Crystals of two elements and their volume per atom and density

The volume per atom and density were calculated for 13 crystals of two elements. The method is PET-OMat-S. The program is UPET. The column for mean atomic mass follows directly from each formula.

```
crystal           mean atomic mass (u)  volume per atom (Å³)  density (g/cm³)
MgBr2 (P6_3/mmc)                  61.4                 32.33             3.15
LaSe (rock salt)                 108.9                 28.43             6.36
ZnSb (Pbca)                       93.6                 25.25             6.15
HfO2 (P3_121)                     70.2                 24.89             4.68
Y3Cu2 (P6_3/m)                    78.8                 23.95             5.46
NaAu5 (P6/mmm)                   168.0                 21.09            13.23
ZrAl (Cmcm)                       59.1                 19.74             4.97
ZrCu (CsCl type)                  77.4                 17.40             7.39
PdIr (P4/mmm)                    149.3                 14.78            16.78
Nb2N (CdI2 type)                  66.6                 13.98             7.91
NbFe2 (P6_3/mmc)                  68.2                 13.07             8.66
Mn2Ru3 (Immm)                     82.6                 13.04            10.52
YbO (rock salt)                   94.5                 13.00            12.07
```

The volume per atom ranges from 13.00 Å³ for YbO to 32.33 Å³ for MgBr2. Crystals with a higher density mostly have a smaller volume per atom. Compare NaAu5 and Nb2N. NaAu5 has a higher density, 13.23 g/cm³ against 7.91 g/cm³. Yet its volume per atom is larger, 21.09 Å³ against 13.98 Å³. Density is mean atomic mass divided by volume per atom. NaAu5 has more volume per atom than Nb2N. But its mean atomic mass is 168.0 u, against 66.6 u. So NaAu5 is the denser one.